## Mean nearest-neighbour distance, minimum optical phonon frequency, bulk modulus and maximum zone-centre phonon frequency without LO shift in crystals that contain cobalt

For 7 crystals that contain cobalt, mean nearest-neighbour distance, minimum optical phonon frequency, bulk modulus and maximum zone-centre phonon frequency without LO shift were calculated with SevenNet-l3i5, using SevenNet 0.13.0. The table gives the results.

| crystal | structure | mean nearest-neighbour distance (Å) | min. optical phonon at Γ (cm⁻¹) | bulk modulus (GPa) | max. phonon at Γ, no LO shift (cm⁻¹) |
|---|---|---|---|---|---|
| CoCu3Ag | Imm2 | 2.513 | 70.5 | 127.8 | 243.31 |
| MnCoP | P-62m | 2.261 | 117.2 | 128.5 | 392.87 |
| MnFe5Co | Cm | 2.427 | 130.8 | 160.5 | 256.38 |
| CoNiSiGe | Pmc2_1 | 2.317 | 127.0 | 166.8 | 379.15 |
| Co2Ni3Si10 | Immm | 2.320 | 71.6 | 174.9 | 418.28 |
| CrFeCo6Si8 | R3 | 2.312 | 131.4 | 191.7 | 436.48 |
| CrCo2WO8 | P2 | 1.882 | 118.6 | 212.1 | 839.62 |

CrCo2WO8 has the highest bulk modulus in the table, 212.1 GPa. CoCu3Ag has the lowest, 127.8 GPa. The table shows a tendency: a higher maximum zone-centre phonon frequency without LO shift goes mostly with a higher bulk modulus. The tendency does not always hold. For MnCoP, the maximum zone-centre phonon frequency without LO shift is higher than for MnFe5Co (392.87 cm⁻¹ against 256.38 cm⁻¹), and still its bulk modulus is lower (128.5 GPa against 160.5 GPa).